Below are the maximum atomic spin moment, density of states near the Fermi level and formation energy of 8 crystals of space group Cm that contain copper. They were calculated with GPAW 26.7.0, using PBEsol.

| crystal | max. spin moment of an atom (μB) | DOS within 0.2 eV of the Fermi level (states/eV per atom) | formation energy (eV/atom) |
|---|---|---|---|
| Fe3Cu3Se4 | 2.2 | 0.68 | 0.005 |
| Co2CuPt | 1.8 | 1.12 | 0.034 |
| CoNiCu | 1.6 | 1.08 | 0.080 |
| Co2NiCu | 1.7 | 1.08 | 0.083 |
| Co4Cu | 1.6 | 0.98 | 0.094 |
| Co4NiCu5 | 1.6 | 1.01 | 0.144 |
| InCo2Cu | 1.5 | 1.00 | 0.208 |
| Co2CuAg | 1.6 | 0.90 | 0.308 |

At 2.2 μB, Fe3Cu3Se4 showed the largest maximum atomic spin moment of the table. InCo2Cu showed the smallest maximum atomic spin moment, at 1.5 μB. Crystals with a higher formation energy mostly had a smaller maximum atomic spin moment. Against this tendency, the maximum atomic spin moment of Co2NiCu (1.7 μB) was larger than that of CoNiCu (1.6 μB), even though its formation energy was higher (0.083 eV/atom against 0.080 eV/atom).